We consider 18 crystals that contain germanium. Their shear modulus and transverse speed of sound were computed in MACE 0.3.16 at the MACE-MPA-0 level and are listed below.

```
crystal               shear modulus (GPa)  transverse speed of sound (km/s)
Ge3Sb4 (P31c)                           7                               1.1
Ge3PbTe2Se2 (C2/m)                     22                               1.9
Si3GeSn2 (Cm)                          26                               2.4
ZrPd3Si2Ge2 (Pm)                       29                               1.9
Ge9Pb (R3m)                            30                               2.3
BaZrAl4Si3Ge (Pm)                      33                               2.9
Mg4HfGeO8 (P3m1)                       34                               2.7
Pd4SiGe (C2/m)                         38                               2.0
In2GeSnO7 (Cm)                         41                               2.7
CoNiSi2Ge2 (R3m)                       49                               2.8
ZrSi5Ge2C4 (R3)                        51                               3.5
Sc4GeO8 (C2/m)                         53                               3.7
Mg4SiGe3N8 (P1)                        61                               4.0
VGeO4 (Cmmm)                           74                               3.8
ZnNi12Ge3 (Im-3m)                      77                               2.9
AlNi12SiGe2 (I4/mmm)                   80                               3.1
SiGeSn2O8 (Imm2)                       94                               4.0
VW2Si4Ge2 (Cm)                        154                               4.1
```

Among these crystals, the transverse speed of sound of VW2Si4Ge2 is highest, namely 4.1 km/s. That of Ge3Sb4 is lowest, namely 1.1 km/s. On the whole, the shear modulus is higher where the transverse speed of sound is higher. This is a tendency, not a law.

Compare BaZrAl4Si3Ge and In2GeSnO7. The transverse speed of sound of BaZrAl4Si3Ge is higher, at 2.9 km/s against 2.7 km/s. Yet its shear modulus is lower: 33 GPa against 41 GPa. Sc4GeO8 and ZnNi12Ge3 also run against the tendency. With 3.7 km/s, the transverse speed of sound of Sc4GeO8 is higher than the 2.9 km/s of ZnNi12Ge3. The shear modulus of Sc4GeO8, at 53 GPa, is lower than that of ZnNi12Ge3, at 77 GPa.

Such calculations do not settle whether these crystals can all be made. Some have only been described on paper.